Crystals of space group P4/mmm: density and volume per atom

Below are 9 crystals of space group P4/mmm. The columns give their density and volume per atom. These values come from PET-OMat-S calculations in UPET. The column for mean atomic mass needs no calculation. It follows directly from the formula.

<table>
<tr><th>crystal</th><th>density (g/cm³)</th><th>mean atomic mass (u)</th><th>volume per atom (Å³)</th></tr>
<tr><td>Pt6GeSn</td><td>17.5</td><td>170.2</td><td>16.159</td></tr>
<tr><td>Ga2PtRu</td><td>12.5</td><td>108.9</td><td>14.470</td></tr>
<tr><td>CsSnI2Cl</td><td>4.0</td><td>108.2</td><td>44.942</td></tr>
<tr><td>PbSnS2</td><td>6.2</td><td>97.5</td><td>26.066</td></tr>
<tr><td>InCu</td><td>8.4</td><td>89.2</td><td>17.605</td></tr>
<tr><td>Fe3Ni2</td><td>8.4</td><td>57.0</td><td>11.319</td></tr>
<tr><td>Fe7Ni</td><td>8.1</td><td>56.2</td><td>11.505</td></tr>
<tr><td>CsYSn2O6</td><td>6.6</td><td>55.5</td><td>14.053</td></tr>
<tr><td>SrLi2PbH6</td><td>4.8</td><td>31.5</td><td>10.866</td></tr>
</table>

Crystals with a higher mean atomic mass mostly have a larger volume per atom as well. This is a tendency, not a strict rule. Compare Pt6GeSn with CsSnI2Cl. The mean atomic mass is higher for Pt6GeSn, at 170.2 u against 108.2 u. The volume per atom of Pt6GeSn, 16.159 Å³, is nevertheless smaller than that of CsSnI2Cl, 44.942 Å³. The mean volume per atom is 25.305 Å³ for the 4 crystals that contain tin. It is 13.153 Å³ for the others.